Table of mean nearest-neighbour distance and layer spacing for sheets that contain sulfur

The mean nearest-neighbour distance and layer spacing of 7 sheets that contain sulfur were obtained from PET-MAD-S 1.6+D3(BJ) calculations run in UPET, and the results are tabulated here.

| crystal | form | mean nearest-neighbour distance (Å) | layer spacing (Å) |
|---|---|---|---|
| GeS2 | 4 layers | 2.23 | 5.5388 |
| SiSeS | 3 layers | 2.37 | 5.9265 |
| HfS2 | parallel, S over Hf | 2.54 | 5.9721 |
| ZrSeS | turned 180°, S over Zr | 2.61 | 6.0303 |
| MoS2 | turned 180°, S over a hollow | 2.40 | 6.1485 |
| Mo2Se3S | 3 layers | 2.46 | 6.5051 |
| As2Te2S | parallel, Te over S | 2.76 | 9.7805 |

Crystals with a larger mean nearest-neighbour distance mostly had a larger layer spacing as well. One counterexample was HfS2, whose mean nearest-neighbour distance of 2.54 Å was larger than that of MoS2, at 2.40 Å. Its layer spacing, 5.9721 Å, was nevertheless smaller than the 6.1485 Å found for MoS2. The largest layer spacing in the table, 9.7805 Å, was found for As2Te2S. The smallest, 5.5388 Å, was found for GeS2.